Longitudinal speed of sound and mean nearest-neighbour distance for a set of crystals of space group P3m1

The table lists the longitudinal speed of sound and mean nearest-neighbour distance of 11 crystals of space group P3m1. All values were calculated with PET-OMat-S in UPET.

```
crystal      longitudinal speed of sound (km/s)  mean nearest-neighbour distance (Å)
B2PN                                      11.95                                1.700
ZrTaCN                                     6.45                                2.274
ZrTaNbN3                                   6.31                                2.217
TaNbCr2C2                                  6.21                                2.055
GaInN2                                     6.14                                2.029
AlNiCu                                     5.53                                2.480
SrMg2AsP                                   5.50                                2.752
Hf3Fe8W                                    4.21                                2.536
MnCuSe2                                    3.67                                2.413
MgCd3Te2Se2                                3.41                                2.738
CdHgSeS                                    3.28                                2.622
```

The mean nearest-neighbour distance was largest for SrMg2AsP and smallest for B2PN, with values of 2.752 Å and 1.700 Å. A higher longitudinal speed of sound tended to go with a smaller mean nearest-neighbour distance in this table. An example that did not follow was ZrTaCN against GaInN2. The longitudinal speed of sound was 6.45 km/s for ZrTaCN and 6.14 km/s for GaInN2, yet the mean nearest-neighbour distance of ZrTaCN (2.274 Å) was larger than that of GaInN2 (2.029 Å).